# On the density, degree of spin polarisation near the Fermi level and lattice parameter a of crystals of space group I-4m2

For 11 crystals of space group I-4m2, the table gives the density, degree of spin polarisation near the Fermi level and lattice parameter a as calculated with PBEsol in Quantum ESPRESSO.

```
crystal    density (g/cm³)  degree of spin polarisation (%)   a (Å)
TiVO4                 4.12                            88.83  3.7435
NbVO4                 4.81                            89.86  3.8594
NbCrO4                4.89                            70.22  3.8751
RbMnTe2               4.94                           100.00  4.3053
CaCoAgAs2             6.51                            53.16  4.1296
BaCoNiAs2             7.01                            16.29  3.9447
SrFePdGe2             7.07                            25.69  4.2401
TlFeNiS2              7.35                            45.53  3.6834
LaCoAgGe2             8.10                            48.10  4.2143
Fe2CoNi               8.78                            55.68  3.4688
CrWCN                11.59                            21.32  4.2103
```

A higher density is, for the most part, accompanied by a lower degree of spin polarisation near the Fermi level. Fe2CoNi and BaCoNiAs2 depart from this pattern. The density is higher for Fe2CoNi (8.78 g/cm³) than for BaCoNiAs2 (7.01 g/cm³), yet the degree of spin polarisation near the Fermi level of Fe2CoNi, at 55.68 %, is higher than the 16.29 % found for BaCoNiAs2. The highest degree of spin polarisation near the Fermi level in the table belongs to RbMnTe2, the lowest degree of spin polarisation near the Fermi level to BaCoNiAs2.